The data set contains 11 films that contain phosphorus. For each, the band gap, ionisation energy and mean nearest-neighbour distance were calculated with PBEsol, using VASP 6.6.1.

| crystal | crystal structure | film | band gap (eV) | ionisation energy (eV) | mean nearest-neighbour distance (Å) |
|---|---|---|---|---|---|
| Na3P(0001) | P6_3/mmc | 13.2 Å | 0.48 | 2.650 | 2.88 |
| Mg5Si5As8P2(11-20) | – | 10 Å, P at the surface | 0.45 | 4.768 | 2.34 |
| Ga5As2P3(100) | C2 | 17.5 Å | 0.96 | 4.904 | 2.40 |
| AlGa2AsP2(11-20) | P3m1 | 9.8 Å | 0.78 | 5.306 | 2.35 |
| Al3Ga2As2P3(010) | Cm | 5.9 Å | 0.30 | 5.432 | 2.36 |
| In5P3N2(100) | Imm2 | 3.9 Å | 1.54 | 5.473 | 2.24 |
| GaAlP2(11-20) | R3m | 7.7 Å | 1.21 | 5.576 | 2.33 |
| Al2GaP3(11-20) | P3m1 | 9.7 Å | 0.88 | 5.585 | 2.34 |
| Al4GaP5(100) | I-4 | 4.3 Å | 0.69 | 5.783 | 2.30 |
| Al3In2P5(100) | Imm2 | 4.0 Å | 2.06 | 5.799 | 2.34 |
| ZnAlPS(11-20) | R3m | 9.6 Å | 1.68 | 5.855 | 2.29 |

Values of the mean nearest-neighbour distance lie between 2.24 Å, for In5P3N2(100), and 2.88 Å, for Na3P(0001). A higher ionisation energy goes, for most of the crystals, with a smaller mean nearest-neighbour distance. The tendency does not hold for Al3In2P5(100) and In5P3N2(100). Although the ionisation energy of Al3In2P5(100) is higher (5.799 eV compared with 5.473 eV), its mean nearest-neighbour distance, 2.34 Å, is larger than that of In5P3N2(100), 2.24 Å. Another exception is found for Al3Ga2As2P3(010) and Mg5Si5As8P2(11-20). Of the two, Al3Ga2As2P3(010) has the higher ionisation energy, at 5.432 eV against 4.768 eV, while its mean nearest-neighbour distance (2.36 Å) is larger than that of Mg5Si5As8P2(11-20) (2.34 Å).